# Calculated values of ionisation energy and band gap for films with (001) faces

I computed the ionisation energy and band gap of 10 films with (001) faces at the PW91 level with GPAW 26.7.0, and the table below summarizes the values. The structures used here are those obtained from an earlier relaxation with PBEsol.

| crystal | crystal structure | film | ionisation energy (eV) | band gap (eV) |
|---|---|---|---|---|
| SiO2(001) | P4_32_12 | 9.1 Å | 7.67 | 3.449 |
| Si2Te3O10(001) | – | 9 Å, Si at the surface | 6.45 | 3.337 |
| Ti2SO3(001) | – | 9 Å, S at the surface | 7.22 | 1.997 |
| Ti2SeO3(001) | – | 9 Å, Se at the surface | 6.69 | 1.656 |
| MnWO4(001) | P2/c | 5.0 Å | 5.76 | 1.613 |
| ZnP2(001) | P4_12_12 | 9.2 Å | 5.07 | 1.425 |
| PbTe(001) | rock salt | 9.7 Å | 4.39 | 0.839 |
| Si(001) | diamond | 21.7 Å, H-capped | 4.85 | 0.809 |
| ZnO(001) | rock salt | 6.4 Å | 5.12 | 0.804 |
| PbSe(001) | rock salt | 15.3 Å | 4.41 | 0.607 |

There is a general tendency for the band gap to be larger when the ionisation energy is higher. The tendency does not hold for ZnO(001) and PbTe(001). The ionisation energy of ZnO(001) is higher (5.12 eV, against 4.39 eV for PbTe(001)). Its band gap is smaller (0.804 eV, against 0.839 eV).